For 17 crystals of three elements we computed the minimum direct gaps at the vdW-DF-C09 level in SIESTA. The results are given in the following table. The crystal structures used here had been relaxed beforehand with rev-vdW-DF2. Unlike the other columns, the mean atomic mass is simply worked out from the formula.

| crystal | mean atomic mass (u) | minimum direct gap (eV) |
|---|---|---|
| SnBi4Te7 (P-3m1) | 154 | 0.355 |
| GeBi2Te4 (R3m) | 143 | 0.362 |
| GeSb2Te4 (R3m) | 118 | 0.241 |
| Mo4Te7Se (Pm) | 113 | 0.813 |
| Mo2Te3S (Cm) | 101 | 0.976 |
| Sc2Ge2Te5 (P-3m1) | 97 | 0.743 |
| LuSBr (Pmmn) | 96 | 2.520 |
| Ge2TeSe (Pmc2_1) | 88 | 0.442 |
| Sn2SeS (Pmn2_1) | 87 | 0.829 |
| GaSBr (Pmmn) | 61 | 1.430 |
| Ga2PCl (P-6m2) | 51 | 0.824 |
| WMoO6 (Pmc2_1) | 47 | 2.221 |
| MgSnO2 (Amm2) | 44 | 1.318 |
| BSbN2 (Amm2) | 40 | 1.595 |
| InBN2 (Amm2) | 38 | 1.715 |
| AlBN2 (P-6m2) | 16 | 2.321 |
| Al3B5N8 (Imm2) | 15 | 2.396 |

On the whole, the mean atomic mass goes down as the minimum direct gap goes up: where the minimum direct gap is larger, the mean atomic mass is mostly lower. One exception is LuSBr compared with MgSnO2: LuSBr has the larger minimum direct gap of the two (2.520 eV against 1.318 eV), yet its mean atomic mass is higher (96 u against 44 u). For the minimum direct gap, the range runs from 0.241 eV for GeSb2Te4 up to 2.520 eV for LuSBr.